Mean nearest-neighbour distance and work function of films with (0001) faces

I calculated the mean nearest-neighbour distance and work function of 8 films with (0001) faces with PBE+D3(BJ) in CP2K, and the results are in the table below.

```
crystal	crystal structure	film	mean nearest-neighbour distance (Å)	work function (eV)
BaSn3(0001)	P6_3/mmc	5.4 Å	3.265	2.810
K(0001)	–	8 Å, K at the surface	4.675	2.378
Rb(0001)	–	8 Å, Rb at the surface	4.675	2.381
LaAl3(0001)	–	9 Å, Al at the surface	2.859	3.251
Te(0001)	P3_121	13.9 Å	2.919	4.824
La2Al3In3(0001)	–	9 Å, In at the surface	2.964	3.708
Na(0001)	–	8 Å, Na at the surface	3.639	2.503
Cs(0001)	–	8 Å, Cs at the surface	4.675	2.126
```

The smallest work function belongs to Cs(0001), at 2.126 eV. The largest belongs to Te(0001), at 4.824 eV. The work function and the mean nearest-neighbour distance mostly move in opposite directions here: when the work function is larger, the mean nearest-neighbour distance tends to be smaller. Compare Te(0001) and LaAl3(0001): the work function is larger for Te(0001) (4.824 eV, against 3.251 eV), but the mean nearest-neighbour distance is larger (2.919 Å, against 2.859 Å).